# Calculated maximum atomic spin moment and gap between filled and empty levels of rhodium-doped crystals

We report the maximum atomic spin moment and gap between filled and empty levels of 6 rhodium-doped crystals. The values were obtained from HSE06 calculations in VASP. All structures were first relaxed with PBEsol, a method other than the one used here.

| crystal | crystal structure | defect | max. spin moment of an atom (μB) | gap between filled and empty levels (eV) |
|---|---|---|---|---|
| SnS2 | I4_1/amd | Rh-doped, cell of 24 atoms | 0.13 | 0.000 |
| BaTiO3 | R3m | Rh-doped, cell of 35 atoms | 0.66 | 1.277 |
| MoO3 | P2_1/c | Rh-doped, cell of 32 atoms | 1.09 | 1.252 |
| NiO | R-3m | Rh-doped, cell of 28 atoms | 1.65 | 0.000 |
| LiTaO3 | R3c | Rh-doped, cell of 40 atoms | 1.67 | 2.522 |
| CaF2 | fluorite | Rh-doped, cell of 24 atoms | 2.62 | 4.403 |

There is a tendency for the maximum atomic spin moment to be larger where the gap between filled and empty levels is larger. A departure from this pattern appears for Rh-doped BaTiO3 and Rh-doped NiO. The gap between filled and empty levels is larger for Rh-doped BaTiO3 (1.277 eV) than for Rh-doped NiO (0.000 eV), yet the maximum atomic spin moment is smaller for Rh-doped BaTiO3 (0.66 μB) than for Rh-doped NiO (1.65 μB).